## Longitudinal speed of sound, estimated Vickers hardness and elastic constant C12 for a set of crystals of space group R3m that contain carbon

I calculated the longitudinal speed of sound, estimated Vickers hardness and elastic constant C12 of 8 crystals of space group R3m that contain carbon with PET-MAD-S 1.6 in UPET, and the results are in the table below. The mean atomic mass needs no calculation of this kind, since it follows from the formula of each crystal.

| crystal | mean atomic mass (u) | longitudinal speed of sound (km/s) | estimated Vickers hardness (GPa) | C12 (GPa) |
|---|---|---|---|---|
| Si7Ge3C4 | 33.0 | 7.7 | 11.53 | 52.40 |
| Si4GeC5 | 24.5 | 10.6 | 25.86 | 91.51 |
| GeSn2C | 80.5 | 4.4 | 5.41 | 40.51 |
| Si6SnC7 | 26.5 | 10.1 | 23.20 | 104.43 |
| Ge9C | 66.6 | 5.0 | 6.86 | 47.10 |
| Si6SnC | 37.4 | 7.2 | 8.49 | 58.65 |
| Si5Ge5Sn2C2 | 54.6 | 5.7 | 7.21 | 52.36 |
| Si3Ge3Sn2C2 | 56.4 | 5.4 | 6.67 | 52.44 |

The elastic constant C12 ranges from 40.51 GPa for GeSn2C to 104.43 GPa for Si6SnC7. Crystals with a higher longitudinal speed of sound mostly have a higher elastic constant C12 as well. Compare Si7Ge3C4 and Si6SnC: the longitudinal speed of sound is higher for Si7Ge3C4 (7.7 km/s, against 7.2 km/s), but the elastic constant C12 is lower (52.40 GPa, against 58.65 GPa).